Below are the gap between filled and empty levels and maximum atomic spin moment of 6 point defects in crystals that contain oxygen. All values come from r2SCAN calculations run in VASP 6.6.1. All calculations use crystal structures relaxed previously with PBEsol.

| crystal | crystal structure | defect | gap between filled and empty levels (eV) | max. spin moment of an atom (μB) |
|---|---|---|---|---|
| Ba3ZrTi2O9 | Cmm2 | Ba vacancy (site 2 of 2), cell of 29 atoms | 0.000 | 0.209 |
| CaSO4 | Cmcm | 25% Y | 0.000 | 0.665 |
| Zr2SiGeO8 | P-4m2 | Al-doped, cell of 24 atoms | 0.000 | 0.172 |
| TiGeO4 | I4_1/a | Ge vacancy, cell of 23 atoms | 0.392 | 0.676 |
| HfTiO4 | Pmn2_1 | Sb-doped, cell of 24 atoms | 0.924 | 0.245 |
| ZrO2 | Pnma | Zr vacancy, cell of 23 atoms | 0.945 | 0.746 |

The maximum atomic spin moment and the gap between filled and empty levels tend to rise together: a larger maximum atomic spin moment usually goes with a larger gap between filled and empty levels. CaSO4 with 25% Y and Sb-doped HfTiO4 go against this tendency. The maximum atomic spin moment of CaSO4 with 25% Y is larger (0.665 μB against 0.245 μB), yet its gap between filled and empty levels is smaller: 0.000 eV against 0.924 eV.